The table below lists the minimum direct gap, effective hole mass and effective electron mass of 6 crystals of space group Cmcm, all calculated with rSCAN in VASP. These calculations start from structures that had already been relaxed with PBEsol.

```
crystal,minimum direct gap (eV),hole mass (mₑ),electron mass (mₑ)
CsLiO,2.0,3.228,0.5
CsAg2Br3,2.6,1.181,0.4
CsAu2Br3,1.8,0.930,0.4
LiAgS,2.6,0.929,0.4
CsAgO,1.7,0.702,0.9
AgAuS,0.5,0.139,0.1
```

Crystals with a larger minimum direct gap tend to have a larger effective hole mass as well, though the trend is not strict. The trend breaks for LiAgS relative to CsLiO, where a larger minimum direct gap (2.6 eV rather than 2.0 eV) comes with an effective hole mass that is smaller, namely 0.929 mₑ rather than 3.228 mₑ.